Density and band gap of crystals that contain sodium

The table below lists the density and band gap of 10 crystals that contain sodium, as calculated with rev-vdW-DF2 in CP2K 2026.2.

| crystal | density (g/cm³) | band gap (eV) |
|---|---|---|
| NaBiTe2 (R-3m) | 6.01 | 1.031 |
| NaInBr4 (R-3m) | 4.26 | 0.520 |
| Na4HF3 (Pm-3m) | 2.46 | 5.296 |
| NaZn2AlTe4 (I-42m) | 4.48 | 1.060 |
| NaSrInHg (P4/nmm) | 6.02 | 0.000 |
| Na2HF (P4/mmm) | 2.13 | 3.484 |
| Na2PtO2 (Immm) | 6.56 | 1.428 |
| Na3SbS4 (I-43m) | 2.88 | 1.681 |
| Na4HgP2 (R-3m) | 3.20 | 0.839 |
| Na3N (ReO3 type) | 1.29 | 0.000 |

For this set of crystals, knowing the band gap gives little indication of the density.